This table gives the mean nearest-neighbour distance and density of 19 crystals that contain germanium. The values come from PET-OMat-S calculations run in UPET. The mean atomic mass is not a result of the calculations. It follows from the formula.

| crystal | mean atomic mass (u) | mean nearest-neighbour distance (Å) | density (g/cm³) |
|---|---|---|---|
| Si3GeC4 (Cm) | 26 | 1.800 | 3.72 |
| Co8Si7Ge (Pm) | 46 | 2.288 | 6.45 |
| GeSnPb2 (P3m1) | 151 | 2.807 | 7.12 |
| Si3Ge3PbC (Pmm2) | 65 | 2.203 | 5.17 |
| TaSiGe (P3_212) | 94 | 2.634 | 10.02 |
| AlCo2SiGe (P3m1) | 49 | 2.347 | 6.25 |
| Ge7Te3Se3S (Cm) | 83 | 2.630 | 5.40 |
| KNaGe7 (P3m1) | 63 | 2.823 | 4.67 |
| Ge3P2N2 (P2_1/m) | 44 | 2.009 | 4.23 |
| Si3Ge (Imm2) | 39 | 2.382 | 3.08 |
| NiPt7Si7Ge (Pm) | 106 | 2.409 | 11.62 |
| NiRuGe2 (Pmc2_1) | 76 | 2.414 | 8.83 |
| Au4GePbP4 (Amm2) | 119 | 2.385 | 9.45 |
| Ta2Si3Ge (C2) | 86 | 2.582 | 9.47 |
| Ga2Co3Ge2 (Immm) | 66 | 2.416 | 8.16 |
| NbSi5Ge3C3 (P3m1) | 41 | 2.166 | 4.50 |
| Co4Si3Ge (R3) | 49 | 2.325 | 7.24 |
| Ni3Ge2 (P-6m2) | 64 | 2.367 | 8.11 |
| Ni3RuSi3Ge (Pm) | 54 | 2.336 | 6.99 |

- KNaGe7 has the largest mean nearest-neighbour distance, with 2.823 Å. Si3GeC4 has the smallest, with 1.800 Å.
- As a rule, a larger mean nearest-neighbour distance comes with a higher mean atomic mass. The trend is clear but not strict.
- KNaGe7 and Au4GePbP4 form an exception. The mean nearest-neighbour distance of KNaGe7 is 2.823 Å, against 2.385 Å for Au4GePbP4. The mean atomic mass of KNaGe7 is 63 u, which is lower than the 119 u of Au4GePbP4.
- GeSnPb2 and KNaGe7 have nearly the same mean nearest-neighbour distance, at 2.807 Å and 2.823 Å. Their values of the mean atomic mass differ clearly, at 151 u and 63 u.